## Elastic constant C12 and shear modulus across crystals of space group R3m

Below are 9 crystals of space group R3m. The elastic constant C12 and shear modulus in the table come from PBE calculations run in SIESTA 5.4.2.

| crystal | C12 (GPa) | shear modulus (GPa) |
|---|---|---|
| ZnCuO2 | 126 | 25.54 |
| ZnGeN2 | 118 | 70.65 |
| TiSiC2 | 104 | 66.83 |
| ZnCdO2 | 98 | 26.42 |
| ZnSiSb2 | 47 | 17.89 |
| MgZnSe2 | 43 | 17.78 |
| Zn4CdSe4S | 41 | 20.43 |
| HgCdSe2 | 36 | 13.25 |
| CuAgBr2 | 27 | 4.79 |

Of all entries, ZnCuO2 has the highest elastic constant C12 (126 GPa), while the elastic constant C12 of CuAgBr2 is lowest (27 GPa). There is a tendency for the elastic constant C12 to be higher where the shear modulus is higher. Compare TiSiC2 with ZnCuO2: at 66.83 GPa against 25.54 GPa, the shear modulus of TiSiC2 is higher, while its elastic constant C12 of 104 GPa is lower than the 126 GPa of ZnCuO2. For the 3 crystals that contain selenium, the mean elastic constant C12 comes to 40 GPa, compared with 87 GPa for all other entries.